**Crystals that contain carbon: volume per atom and formation energy from calculations**

For 9 crystals that contain carbon we calculated the volume per atom and formation energy with PBEsol in VASP, and the table collects the results. The column with the mean atomic mass needs no calculation at all. You can read it off the formula.

| crystal | structure | mean atomic mass (u) | volume per atom (Å³) | formation energy (eV/atom) |
|---|---|---|---|---|
| Hf3TaSiC | Aem2 | 126.1 | 15.6 | −0.4637 |
| Ga2In3Tl3C6 | Pm | 83.5 | 16.8 | 1.1520 |
| TaNbC2 | C2 | 74.5 | 11.0 | −0.6612 |
| TiNb2C | P6_3/mmc | 61.4 | 14.7 | −0.3168 |
| Si3SnPbC3 | P3m1 | 55.8 | 15.8 | 0.4153 |
| HfCr2CN2 | I4/mmm | 53.8 | 9.9 | −0.6042 |
| Ti2TaC3 | P-3m1 | 52.1 | 10.3 | −0.8774 |
| ZrSi5Ge3C3 | Pm | 40.5 | 15.3 | 0.1851 |
| SnC3O8 | C2 | 23.6 | 9.4 | −1.1212 |

In general, a larger volume per atom comes with a higher formation energy in this table, with some exceptions. Hf3TaSiC and TiNb2C go against the trend. Hf3TaSiC has the larger volume per atom of the two (15.6 Å³ versus 14.7 Å³), but its formation energy of −0.4637 eV/atom is lower than the −0.3168 eV/atom we get for TiNb2C. Averaged over the 3 crystals that contain silicon, the volume per atom is 15.6 Å³. Over the remaining crystals it is 12.0 Å³. The volume per atom is largest for Ga2In3Tl3C6 (16.8 Å³) and smallest for SnC3O8 (9.4 Å³). Keep in mind that a calculation of this kind cannot show whether each of these crystals can actually be made. Some of them exist only on paper.